### Mean nearest-neighbour distance and minimum direct gap across films with (100) faces that contain nitrogen

What follows are the calculated mean nearest-neighbour distance and minimum direct gap of 12 films with (100) faces that contain nitrogen. The method was PBEsol, and the program was Quantum ESPRESSO.

| crystal | crystal structure | film | mean nearest-neighbour distance (Å) | minimum direct gap (eV) |
|---|---|---|---|---|
| Sc3In2N5(100) | C2/m | 14.0 Å | 2.14 | 0.3 |
| SrZnNF(100) | P4/nmm | 5.5 Å | 2.15 | 0.8 |
| Sc2AlN3(100) | Cmc2_1 | 5.3 Å | 1.97 | 0.9 |
| YSc2InN4(100) | I-4m2 | 6.9 Å | 2.22 | 0.9 |
| YSc4N5(100) | I4/m | 7.2 Å | 2.09 | 1.0 |
| MgGeN2(100) | Pna2_1 | 8.2 Å | 1.85 | 1.4 |
| Al4N3F3(100) | C2 | 8.1 Å | 1.85 | 1.5 |
| TaNO(100) | P2_1/c | 14.7 Å | 1.99 | 1.6 |
| MgSiN2(100) | Pna2_1 | 7.9 Å | 1.77 | 2.3 |
| Al2GaN3(100) | Cmc2_1 | 14.1 Å | 1.87 | 2.8 |
| Li2CN2(100) | I4/mmm | 5.5 Å | 1.54 | 3.5 |
| NaN3(100) | C2/m | 8.9 Å | 1.50 | 4.3 |

The mean nearest-neighbour distance is largest for YSc2InN4(100) (2.22 Å) and smallest for NaN3(100) (1.50 Å). As a rule, the mean nearest-neighbour distance is smaller where the minimum direct gap is larger. Compare YSc2InN4(100) with Sc3In2N5(100). The minimum direct gap is 0.9 eV for YSc2InN4(100) and 0.3 eV for Sc3In2N5(100). The mean nearest-neighbour distance is 2.22 Å for YSc2InN4(100) and 2.14 Å for Sc3In2N5(100). So YSc2InN4(100) has the larger minimum direct gap but the larger mean nearest-neighbour distance.